# Maximum zone-centre phonon frequency without LO shift and longitudinal speed of sound of crystals of four elements

The table lists the maximum zone-centre phonon frequency without LO shift and longitudinal speed of sound of 11 crystals of four elements, all calculated with PBEsol in the unnamed plane-wave code.

```
crystal      structure  max. phonon at Γ, no LO shift (cm⁻¹)  longitudinal speed of sound (km/s)
AlGa3Bi2As2       Cmm2                                 318.2                                3.83
Sc2GeSnO7           Cm                                 932.7                                6.30
Zn4BeTe2Se3       Imm2                                 481.4                                4.29
NbAlWC          P6_3mc                                 675.1                                6.30
Hf2InPt2Sb       I-42d                                 191.0                                4.28
ZrAlWC           P-6m2                                 656.6                                6.00
CoPtSiGe        Pmn2_1                                 462.9                                5.34
Ta2Mo2CN         I-4m2                                 684.0                                6.22
TiNbMoC2           R3m                                 641.0                                7.68
Cd2HgSeS2         Imm2                                 280.2                                3.62
Co2CuBiO4         C2/m                                 628.8                                5.41
```

At the top of the longitudinal speed of sound range stands TiNbMoC2 with 7.68 km/s. At the bottom stands Cd2HgSeS2 with 3.62 km/s. Crystals with a higher maximum zone-centre phonon frequency without LO shift mostly have a higher longitudinal speed of sound as well. Compare Ta2Mo2CN and TiNbMoC2: the maximum zone-centre phonon frequency without LO shift is 684.0 cm⁻¹ for Ta2Mo2CN and 641.0 cm⁻¹ for TiNbMoC2, while the longitudinal speed of sound is 6.22 km/s and 7.68 km/s. Against the tendency, the longitudinal speed of sound of Ta2Mo2CN is lower. TiNbMoC2 and Co2CuBiO4 have nearly the same maximum zone-centre phonon frequency without LO shift, 641.0 cm⁻¹ and 628.8 cm⁻¹, but clearly different longitudinal speeds of sound, 7.68 km/s and 5.41 km/s. Crystals that contain carbon (4 in the table) reach a mean longitudinal speed of sound of 6.55 km/s, compared with 4.72 km/s for the rest.